The following 9 crystals of space group P31m were calculated with PBE, using Quantum ESPRESSO 7.5. For each crystal the table shows the formation energy and band gap.

| crystal | formation energy (eV/atom) | band gap (eV) |
|---|---|---|
| AlGa2In3As6 | −0.28 | 0.00 |
| Cd2BiPTe6 | −0.04 | 0.00 |
| Cd2BiTe6N | 0.18 | 0.00 |
| Al3Ga3Sb3As2P | −0.27 | 0.16 |
| Cd6Te5Se | −0.47 | 0.51 |
| AlIn3B2N6 | −0.05 | 0.76 |
| AlGa2In3P6 | −0.33 | 0.85 |
| Na2LiGa3Se3S3 | −0.76 | 0.97 |
| Al3GaIn2P6 | −0.45 | 1.55 |

The 3 crystals that contain cadmium have a mean band gap of 0.17 eV, compared with 0.71 eV for the others. Crystals with a larger band gap mostly have a lower formation energy, though this is a tendency and not a strict rule. AlIn3B2N6 and AlGa2In3As6 go against this trend. AlIn3B2N6 has the larger band gap of the two (0.76 eV against 0.00 eV), yet its formation energy (−0.05 eV/atom) is higher than that of AlGa2In3As6 (−0.28 eV/atom).

The band gaps here come from PBE, which usually gives smaller values than measurement.